The table below lists the mean nearest-neighbour distances of 11 crystals of two elements, calculated with EAM in LAMMPS 22 Jul 2025. The column for mean atomic mass requires no calculation of the kind described above. It is determined by the formula.

```
crystal  structure  mean nearest-neighbour distance (Å)  mean atomic mass (u)
Ni5Pt         Pmmm                               2.4703                  81.4
Fe7Ni        Im-3m                               2.4777                  56.2
TaFe2     P6_3/mmc                               2.5146                  97.5
FeCo          R-3m                               2.5168                  57.4
Ta7Fe6        R-3m                               2.5627                 123.2
NiAu     CsCl type                               2.6242                 127.8
W2Mo3         Fmmm                               2.7333                 131.1
PtMo     CsCl type                               2.7413                 145.5
Al7Cu         Pmmm                               2.7646                  31.6
TiAl3       P4/mmm                               2.8716                  32.2
ZrTi          Pmmn                               3.0122                  69.5
```

The mean nearest-neighbour distance ranges from 2.4703 Å for Ni5Pt to 3.0122 Å for ZrTi. The table does not suggest any clear connection between the mean atomic mass and the mean nearest-neighbour distance.